# Point defects in crystals that contain zinc: substitution energy and distance to the site's neighbours

We calculated substitution energy and distance to the site's neighbours for 14 point defects in crystals that contain zinc. The method was PET-OMat-S+D3(BJ). The program was UPET 0.3.1. The results are listed below.

| crystal | crystal structure | defect | substitution energy (eV) | mean distance to neighbours (Å) |
|---|---|---|---|---|
| Zn2TeSe | P2 | P-doped, cell of 24 atoms | 1.123 | 2.3270 |
| MgZn2SeS2 | P3m1 | P-doped, +1.5% biaxial strain in the (0001) plane, cell of 24 atoms | 1.885 | 2.3142 |
| Zn3SeS2 | P3m1 | In-doped, cell of 36 atoms | 1.256 | 2.5597 |
| ZnCdO2 | P3m1 | Al-doped, −2.4% biaxial strain in the (0001) plane, cell of 36 atoms | -3.726 | 1.8047 |
| ZnCd2S3 | P3m1 | Al-doped, cell of 24 atoms | 0.044 | 2.3190 |
| MgZnSe2 | P3m1 | P-doped, cell of 36 atoms | 1.571 | 2.3446 |
| ZnSnO3 | R32 | In-doped, cell of 40 atoms | 1.398 | 2.1935 |
| ZrZnN2 | P3m1 | Ge-doped, cell of 36 atoms | 4.043 | 2.5346 |
| ScZnInO4 | R3m | Si-doped, cell of 28 atoms | -0.543 | 1.8801 |
| CaZn2As2 | P-3m1 | Al-doped, cell of 30 atoms | 0.177 | 2.4864 |
| MgZn3SeS3 | R3m | Cu-doped, cell of 32 atoms | 1.599 | 2.3124 |
| Mg3ZnO4 | Pm-3m | Cu-doped, cell of 32 atoms | 5.302 | 2.1395 |
| Zn2SeS | P6_3mc | P-doped, cell of 32 atoms | 1.997 | 2.2782 |
| ZnHgS2 | P3m1 | Ga-doped, cell of 36 atoms | -1.377 | 2.2956 |

The substitution energy does not follow the distance to the site's neighbours in any clear way here.